Surface energy and mean nearest-neighbour distance for a set of films that contain phosphorus

Using UPET and PET-OMat-S, we calculated the surface energy and mean nearest-neighbour distance of 18 films that contain phosphorus, and the table that follows lists them for each crystal.

```
crystal            crystal structure    film  surface energy (J/m²)  mean nearest-neighbour distance (Å)
BaNi2AsP(100)                   I4mm   5.9 Å                   0.68                                2.443
Al6As5P(010)                      Cm  12.1 Å                   0.71                                2.426
ScMnNi2P2(010)                Pmc2_1  13.7 Å                   1.57                                2.339
AlIn4As2P3(11-20)                R3m   4.2 Å                   0.43                                2.486
ZnP2(001)                   P4_12_12   4.6 Å                   0.46                                2.242
Ni2P(10-10)                    P-62m  10.1 Å                   1.28                                2.220
ZnGeAsP(11-20)                   R3m   4.0 Å                   0.36                                2.332
CaFe2AsP(100)                   I4mm   3.9 Å                   1.25                                2.326
InBP2(11-20)                     R3m   9.1 Å                   0.06                                2.102
Ga2PN(11-20)                     R3m   5.3 Å                   0.66                                2.028
Ga2In3As4P(11-20)                R3m   4.2 Å                   0.39                                2.487
RbTiPBr2(11-20)                P-6m2   8.4 Å                  -0.14                                2.672
BP(110)                  zinc blende  20.8 Å                   1.92                                1.954
AlP(110)                 zinc blende  13.5 Å                   0.89                                2.361
Al2AsP(11-20)                   P3m1  11.9 Å                   0.69                                2.381
AlGaIn3P5(010)                    Cm   6.0 Å                   0.69                                2.432
SiP2(001)                       Pa-3   5.7 Å                   0.42                                2.231
AlIn2P2N(11-20)                 P3m1   3.8 Å                   0.51                                2.200
```

Of all the crystals here, RbTiPBr2(11-20) has the largest mean nearest-neighbour distance (2.672 Å), while BP(110) has the smallest (1.954 Å). The surface energy and the mean nearest-neighbour distance do not appear to be related in any clear way for these crystals.